Computed elastic constant C11 and minimum optical phonon frequency for crystals that contain tellurium

Calculated with SevenNet-l3i5 in SevenNet 0.13.0, the elastic constant C11 and minimum optical phonon frequency of 12 crystals that contain tellurium are summarized in the following table. Unlike the other columns, the mean atomic mass is obtained from the formula rather than from the calculations.

```
crystal     structure  C11 (GPa)  min. optical phonon at Γ (cm⁻¹)  mean atomic mass (u)
CaRuTeO2       P4/mmm      174.7                           -179.5                  60.1
In2TeO2        I4/mmm      121.8                            -58.7                  77.8
CrCoTe2         P-3m1      118.6                            -55.1                  91.5
In3AuP2Te2      P-4m2       70.5                             18.3                 107.3
CdHg4Te5        I-4m2       53.7                             19.5                 155.3
ZnSnTeSe         P3m1       48.7                             20.1                  97.7
In2SnTe         I-42d       38.4                             24.0                 119.0
GaHgSbTe          R3m       52.8                             26.8                 129.9
YSbTeSe           R3m       30.0                             36.6                 104.3
MgZnTe2          P3m1       58.0                             40.1                  86.2
V4AlTe8         F-43m       61.2                             47.2                  96.3
Zn3TeO6            R3      237.2                             91.1                  42.0
```

At 237.2 GPa, the elastic constant C11 of Zn3TeO6 is the highest in the table. That of YSbTeSe, 30.0 GPa, is the lowest. Crystals with a higher elastic constant C11 tend to have a lower mean atomic mass.

For CdHg4Te5 and YSbTeSe, the trend does not hold: the elastic constant C11 is 53.7 GPa for CdHg4Te5 and 30.0 GPa for YSbTeSe, whereas the mean atomic mass is 155.3 u and 104.3 u, respectively, so the mean atomic mass of CdHg4Te5 is higher. A further exception is In3AuP2Te2 compared with ZnSnTeSe: its elastic constant C11 is higher (70.5 GPa against 48.7 GPa), yet its mean atomic mass is higher (107.3 u against 97.7 u). Separating the 3 crystals that contain oxygen from the rest gives mean elastic constants C11 of 177.9 GPa and 59.1 GPa, respectively. Where a frequency in the table is negative, it represents an imaginary mode, and the structure cannot be regarded as stable in this form.